We calculate the maximum atomic spin moment, degree of spin polarisation near the Fermi level and density of 6 crystals that contain oxygen with PBE, using VASP, and collect the values in the table below.

```
crystal    structure  max. spin moment of an atom (μB)  degree of spin polarisation (%)  density (g/cm³)
La2MnFeO6     P4/mmm                             3.239                               43              6.9
SrFe2SnO6     P4/mmm                             2.845                                2              6.0
Nd2SbO2       I4/mmm                             2.898                               91              6.8
LaCrSbO       P4/nmm                             2.637                               29              6.5
Ba2ZrVO6      P4/mmm                             0.947                              100              6.2
NbVO4          I-4m2                             1.711                               89              4.6
```

- The density ranges from 4.6 g/cm³ for NbVO4 to 6.9 g/cm³ for La2MnFeO6.
- A higher density tends to go with a larger maximum atomic spin moment in this table.
- LaCrSbO departs from this tendency: its density is higher than that of SrFe2SnO6 (6.5 g/cm³ against 6.0 g/cm³), yet its maximum atomic spin moment is smaller (2.637 μB against 2.845 μB).